We take 15 point defects in crystals that contain silicon and compare their defect formation energy and outward shift of the neighbours, calculated with MACE-MPA-0 using MACE 0.3.16.

| crystal | crystal structure | defect | defect formation energy (eV) | mean outward shift of neighbours (Å) |
|---|---|---|---|---|
| Si2GeN4 | Pm | N vacancy (site 7 of 8), cell of 27 atoms | 1.94 | -0.144 |
| Si12Ge3Sn | Cm | Ge-on-Si antisite (site 5 of 12), cell of 32 atoms | 0.01 | 0.036 |
| SiGe5N8 | Pm | Si-on-Ge antisite (site 5 of 5), cell of 28 atoms | -2.28 | -0.083 |
| Al2SiO5 | P-1 | Al vacancy (site 4 of 4), cell of 31 atoms | 12.09 | 0.167 |
| Zr3SiO8 | P-43m | Zr vacancy, cell of 47 atoms | 15.38 | -0.003 |
| Si2C | P3m1 | C-on-Si antisite (next to 4 C), cell of 24 atoms | 3.23 | -0.224 |
| Si4Ge3 | R3m | Si-on-Ge antisite (site 3 of 6), cell of 42 atoms | 0.05 | -0.048 |
| MgSi2 | R-3m | Mg vacancy, cell of 47 atoms | 0.66 | -0.016 |
| Zr2HfSiO8 | I-4 | Si-on-Zr antisite (4-fold site), cell of 24 atoms | 2.94 | -0.353 |
| W3MoSi7Ge | Cm | Si vacancy (site 7 of 7), cell of 35 atoms | 2.03 | -0.018 |
| SiGeO4 | P-42_1m | Ge-on-Si antisite, cell of 24 atoms | 3.11 | 0.071 |
| YTiSi | P4/nmm | Ti vacancy, cell of 23 atoms | 1.96 | -0.020 |
| WSi2 | Immm | Si vacancy, −0.5% biaxial strain in the (100) plane, cell of 26 atoms | 1.90 | -0.015 |
| Si | C2/m | Si vacancy (site 3 of 4), cell of 47 atoms | 2.28 | -0.306 |
| SnSiO4 | Cmmm | Sn-on-Si antisite, cell of 24 atoms | 3.11 | 0.189 |

The largest outward shift of the neighbours belongs to the Sn-on-Si antisite in SnSiO4, at 0.189 Å, and the smallest outward shift of the neighbours to the Si-on-Zr antisite in Zr2HfSiO8, at -0.353 Å. Plot defect formation energy against outward shift of the neighbours for this set and you get a scatter without an obvious trend.